The longitudinal speed of sound, Poisson's ratio and bulk modulus given here for 19 crystals that contain arsenic come from MACE-MPA-0+D3(BJ) calculations in MACE. Mean atomic masses follow from the formulas, not from the calculations.

| crystal | longitudinal speed of sound (km/s) | Poisson's ratio | bulk modulus (GPa) | mean atomic mass (u) |
|---|---|---|---|---|
| AgBiAsI (R3m) | 2.5 | 0.3983 | 38.9 | 129.7 |
| Ga2In2Bi3As (R3m) | 3.1 | 0.3630 | 48.6 | 133.9 |
| Ga2InSb2As (Cm) | 3.8 | 0.3068 | 50.6 | 95.5 |
| In4SbAsP2 (P-42m) | 4.1 | 0.3383 | 59.8 | 89.7 |
| In5SbAs2P2 (I-4m2) | 4.1 | 0.3405 | 59.8 | 90.8 |
| GaIn3As3P (Amm2) | 4.2 | 0.3285 | 60.2 | 83.7 |
| AlGa5Sb2As4 (P1) | 4.5 | 0.2952 | 64.0 | 76.6 |
| GaIn3As2P2 (Amm2) | 4.5 | 0.3278 | 66.2 | 78.2 |
| Ga6As5N (P31m) | 4.5 | 0.2967 | 68.7 | 67.2 |
| Hg2GeSnAsP3 (P1) | 3.8 | 0.3818 | 70.5 | 95.0 |
| Al2Ga2SbAs3 (Cmm2) | 4.9 | 0.3096 | 70.8 | 67.5 |
| Al3In3SbAs2P3 (Cm) | 5.1 | 0.3214 | 72.7 | 65.8 |
| In4As2PN (I-4) | 4.4 | 0.3425 | 74.5 | 81.8 |
| Al3Ga3SbAs5 (Cm) | 5.1 | 0.3101 | 74.7 | 65.5 |
| Al3Ga2InAs5P (Cm) | 5.3 | 0.3134 | 79.9 | 61.7 |
| Be2SiGeAs4 (I-4) | 5.6 | 0.2867 | 87.1 | 52.3 |
| Li2TaAsO6 (R3) | 5.2 | 0.2636 | 89.8 | 36.6 |
| Y2AsPO8 (I-4m2) | 7.0 | 0.3184 | 138.8 | 34.3 |
| OsAs2 (Pnnm) | 6.0 | 0.2376 | 217.8 | 113.4 |

A higher bulk modulus tends to go with a higher longitudinal speed of sound. Against this, Hg2GeSnAsP3 has a higher bulk modulus than GaIn3As3P (70.5 GPa against 60.2 GPa) but a lower longitudinal speed of sound (3.8 km/s against 4.2 km/s).